I computed the band gaps for 11 crystals that contain aluminium with PBEsol, using FLEUR, and collect the results in the following table. Before these calculations, I relaxed the crystal structures with HSE06. I obtained the mean atomic mass from the formula of each crystal, not from the calculations.

```
crystal,mean atomic mass (u),band gap (eV)
AlCd2AgTe4 (I-42m),108.76,0.794
AlAuS2 (I-42d),72.02,0.739
AlGa2Ag3S6 (P31c),56.87,1.078
AlGa2Ag3S6 (P31m),56.87,0.988
AlGa2Cu3S6 (C2/m),45.79,0.732
La2ScAlO6 (C2/m),44.58,3.957
LaAlO3 (R-3c),42.78,3.912
AlAgO2 (R-3m),41.71,1.465
GaAlN2 (Cmmm),31.18,2.859
ScAlN2 (Cmmm),24.99,2.407
AlN (P4_2/mnm),20.49,3.822
```

Crystals with a larger band gap mostly have a lower mean atomic mass. I note an exception in La2ScAlO6 and ScAlN2: La2ScAlO6 has the larger band gap (3.957 eV, against 2.407 eV for ScAlN2), while its mean atomic mass of 44.58 u is higher than the 24.99 u of ScAlN2. The 4 crystals that contain sulfur have a mean band gap of 0.884 eV. For the others the mean is 2.745 eV.

PBEsol usually underestimates band gaps compared with measurement.